The table lists gap between filled and empty levels, change in volume per atom and distance to the site's neighbours for 7 titanium-doped crystals. All values were calculated with rev-vdW-DF2 in VASP.

| crystal | crystal structure | defect | gap between filled and empty levels (eV) | change in volume (%) | mean distance to neighbours (Å) |
|---|---|---|---|---|---|
| Zr2HfS6 | P-3m1 | Ti-doped, cell of 36 atoms | 0.600 | -1.18 | 2.471 |
| Zr2HfSe6 | P-31m | Ti-doped, cell of 27 atoms | 0.111 | -1.47 | 2.597 |
| SnSe2 | CdI2 type | Ti-doped, cell of 27 atoms | 0.075 | -1.63 | 2.612 |
| ZrSe2 | CdI2 type | Ti-doped, cell of 27 atoms | 0.072 | -1.47 | 2.597 |
| WMoTe2Se2 | P3m1 | Ti-doped, cell of 24 atoms | 0.000 | 0.47 | 2.643 |
| Sc2Ge2S5 | P-3m1 | Ti-doped, cell of 36 atoms | 0.000 | -1.13 | 2.537 |
| GeSb4Te7 | P-3m1 | Ti-doped, cell of 36 atoms | 0.000 | -0.97 | 2.860 |

Averaged over the 3 crystals that contain zirconium, the gap between filled and empty levels is 0.261 eV. For the others it is 0.019 eV. Where the gap between filled and empty levels is larger, the change in volume per atom is mostly smaller. Ti-doped Zr2HfS6 and Ti-doped SnSe2 go against this. The gap between filled and empty levels of Ti-doped Zr2HfS6 is larger, 0.600 eV against 0.075 eV. Yet its change in volume per atom is larger, -1.18 % against -1.63 %.